Crystals of two elements: effective hole mass and minimum direct gap

The table lists the effective hole mass and minimum direct gap of 7 crystals of two elements, calculated with TASK in GPAW 26.7.0. All calculations used structures previously relaxed with HSE06. The mean atomic mass is obtained from the formula alone and is not an outcome of the calculations.

| crystal | mean atomic mass (u) | hole mass (mₑ) | minimum direct gap (eV) |
|---|---|---|---|
| SiGe (P-6m2) | 50.36 | 0.20 | 1.4 |
| InP (zinc blende) | 72.90 | 0.21 | 1.8 |
| ZnTe (P6_422) | 96.49 | 0.26 | 1.5 |
| ZnTe (wurtzite) | 96.49 | 0.33 | 2.6 |
| HfS2 (P4_2/nmc) | 80.87 | 0.47 | 1.9 |
| Ag3P (ReO3 type) | 88.65 | 0.60 | 2.1 |
| SnO2 (rutile) | 50.24 | 1.54 | 2.8 |

In most of the table, where the minimum direct gap is larger, the effective hole mass is larger as well. InP and ZnTe (P6_422) run against this tendency. Although the minimum direct gap of InP is larger, 1.8 eV as against 1.5 eV, its effective hole mass (0.21 mₑ) is smaller than that of ZnTe (P6_422) (0.26 mₑ). No crystal in the table exceeds the minimum direct gap of SnO2, which is 2.8 eV, and none falls below that of SiGe, which is 1.4 eV.